Minimum direct gap and ionisation energy of sheets that contain tungsten

Here we consider 14 sheets that contain tungsten and report their minimum direct gap and ionisation energy, which were calculated at the PBE+D3(BJ) level with the unnamed plane-wave code.

| crystal | form | minimum direct gap (eV) | ionisation energy (eV) |
|---|---|---|---|
| Re2WMo2S10 | single layer | 0.55 | 4.653 |
| WMoTe4 | single layer | 1.16 | 4.737 |
| WMoSe2S2 | 5 layers | 1.25 | 4.982 |
| WMoSe4 | 2 layers | 1.32 | 4.991 |
| WSeS | 4 layers | 1.36 | 4.911 |
| Cu2WS4 | 4 layers | 1.54 | 5.673 |
| WSe2 | 4 layers | 1.59 | 4.810 |
| W2Se3S | single layer | 1.67 | 5.176 |
| WMoS4 | 2 layers | 1.67 | 5.357 |
| WMo2S6 | single layer | 1.71 | 5.845 |
| WMoO4 | single layer | 1.75 | 6.507 |
| W2MoS6 | single layer | 1.83 | 5.767 |
| W4MoS10 | single layer | 1.85 | 5.734 |
| WS2 | turned 180°, S over W | 1.88 | 5.270 |

- In terms of ionisation energy, the table spans from Re2WMo2S10, at 4.653 eV, up to WMoO4, at 6.507 eV.
- A larger minimum direct gap generally goes along with a higher ionisation energy in this set.
- Not every pair follows this pattern. Although WS2 has a larger minimum direct gap than WMo2S6, 1.88 eV versus 1.71 eV, its ionisation energy of 5.270 eV is lower than that of WMo2S6, which is 5.845 eV.
- Another exception is found in WSe2 and WMoSe4. Here WSe2 has the larger minimum direct gap, 1.59 eV against 1.32 eV for WMoSe4, while its ionisation energy of 4.810 eV is lower than that of WMoSe4, which is 4.991 eV.
- Averaged over the 5 crystals that contain selenium, the ionisation energy is 4.974 eV, while the remaining crystals average 5.505 eV.